**Computed maximum gap near the Fermi level and maximum atomic spin moment of point defects in crystals that contain nitrogen**

Below are 12 point defects in crystals that contain nitrogen. Their maximum gap near the Fermi level and maximum atomic spin moment come from PBEsol calculations carried out in GPAW. All structures were taken after a relaxation with PBE.

\begin{tabular}{lrrrr}
\hline
crystal & crystal structure & defect & max. gap near the Fermi level (eV) & max. spin moment of an atom (μB) \\
\hline
Si3N4 & P31c & Si vacancy (site 2 of 2), cell of 27 atoms & 3.46 & 0.323 \\
SiGe5N8 & I-4 & Ge vacancy (site 1 of 2), cell of 27 atoms & 1.26 & 0.258 \\
AlBN2 & – & N vacancy (next to 2 B), sheet, cell of 31 atoms & 1.52 & 0.065 \\
Si5GeN8 & Pm & N interstitial, cell of 29 atoms & 1.91 & 0.295 \\
AlGa2N3 & I-4m2 & N vacancy (next to 4 Ga), cell of 29 atoms & 1.98 & 0.059 \\
InAlN2 & I-42d & Al vacancy, cell of 31 atoms & 0.21 & 0.238 \\
YAl3N4 & P3m1 & C-doped, cell of 32 atoms & 1.54 & 0.176 \\
GaAlN2 & P3m1 & Ga vacancy (site 3 of 3), cell of 47 atoms & 1.11 & 0.249 \\
Al3Ga2InN6 & P3m1 & Al interstitial, cell of 49 atoms & 0.54 & 0.058 \\
GaN & zinc blende & Ga vacancy, cell of 31 atoms & 1.12 & 0.228 \\
Si2GeN4 & Cc & Sb-doped, cell of 28 atoms & 1.36 & 0.161 \\
Si2N2O & Cmc2\_1 & Sb-doped, cell of 30 atoms & 2.28 & 0.192 \\
\hline
\end{tabular}

The maximum gap near the Fermi level and the maximum atomic spin moment vary here without a clear connection.